### Effective electron mass and minimum direct gap of crystals of four elements: Calculated Values

For 8 crystals of four elements, the effective electron mass and minimum direct gap were calculated with PBE+D3(BJ) using GPAW 26.7.0, and the table gives the results. Before these calculations, all structures had been relaxed with PBEsol.

```
crystal     structure  electron mass (mₑ)  minimum direct gap (eV)
Al2Ga3InP6      P-4m2               0.344                      1.5
Rb2SeI3Cl3        R3m               0.410                      1.5
KTl2AsO4        I-42m               0.502                      0.9
KCuH2O2            C2               0.870                      2.5
Al2In2SbP3       Cmm2               0.148                      0.4
AlGaIn6P8          Pm               0.115                      0.8
Al2GeSnO6          R3               0.687                      1.9
Al2Ag2SeS3         C2               0.196                      1.7
```

Of all entries, KCuH2O2 reaches the largest effective electron mass (0.870 mₑ) and AlGaIn6P8 the smallest (0.115 mₑ). Where the effective electron mass is larger, the minimum direct gap is usually larger too.

The tendency fails for KTl2AsO4 and Al2Ag2SeS3. Although KTl2AsO4 has the larger effective electron mass, 0.502 mₑ against 0.196 mₑ, its minimum direct gap of 0.9 eV is smaller than the 1.7 eV of Al2Ag2SeS3. Averaged over the 3 crystals that contain oxygen, the effective electron mass is 0.686 mₑ, against 0.243 mₑ for the rest. Some of these crystals exist only on paper, and calculations of this kind do not show which can be made.